# Debye temperature, formation energy and longitudinal speed of sound across a set of crystals of space group P-6m2

Below, 8 crystals of space group P-6m2 are compared by their Debye temperature, formation energy and longitudinal speed of sound, each calculated with PET-OMat-S as implemented in UPET 0.3.1.

| crystal | elastic Debye temperature (K) | formation energy (eV/atom) | longitudinal speed of sound (km/s) |
|---|---|---|---|
| Al2NiAgSn2 | 151.86 | 0.079 | 3.48 |
| Co2NiIr | 415.02 | 0.058 | 5.20 |
| MgPb3 | 79.54 | 0.008 | 2.28 |
| MgMn6Ge5Sn | 412.75 | -0.142 | 5.21 |
| Ni3Ge2 | 351.69 | -0.263 | 5.27 |
| Ir3Ru3W2 | 429.47 | -0.284 | 5.56 |
| Ti4P2IBr | 414.01 | -0.777 | 5.54 |
| ZrTa4N5 | 573.07 | -1.255 | 6.60 |

There is a general trend for the formation energy to be lower where the longitudinal speed of sound is higher. Still, there are departures from the trend, such as Al2NiAgSn2 and MgPb3. Here Al2NiAgSn2 has the higher longitudinal speed of sound, at 3.48 km/s against 2.28 km/s, while its formation energy is higher, at 0.079 eV/atom against 0.008 eV/atom. The formation energy spans from -1.255 eV/atom for ZrTa4N5 up to 0.079 eV/atom for Al2NiAgSn2. Not all of these crystals need be possible to make, and calculations of this kind cannot settle the question. Some exist only on paper.